### The effective hole mass, volume per atom and maximum zone-centre phonon frequency without LO shift of crystals that contain indium

The following table gathers calculated effective hole mass, volume per atom and maximum zone-centre phonon frequency without LO shift for 7 crystals that contain indium. The calculations were performed in the unnamed plane-wave code at the r2SCAN level.

```
crystal,hole mass (mₑ),volume per atom (Å³),"max. phonon at Γ, no LO shift (cm⁻¹)"
AlIn6Sb7 (R3),0.1,34.252,291
AlGaInSb3 (Cm),0.1,31.026,309
In3AsP2 (I-4m2),0.1,26.641,322
In4AsP3 (R3m),0.1,26.422,331
GaIn5P6 (P3m1),0.2,24.845,362
LuIn3C3 (P6_3/mmc),0.2,15.968,619
ScIn3C3 (P6_3/mmc),0.2,15.464,645
```

Without exception, a crystal that precedes another in maximum zone-centre phonon frequency without LO shift follows it in volume per atom. The maximum zone-centre phonon frequency without LO shift is highest for ScIn3C3, with 645 cm⁻¹, and lowest for AlIn6Sb7, with 291 cm⁻¹. The 3 crystals that contain phosphorus have a mean maximum zone-centre phonon frequency without LO shift of 338 cm⁻¹, the remainder one of 466 cm⁻¹.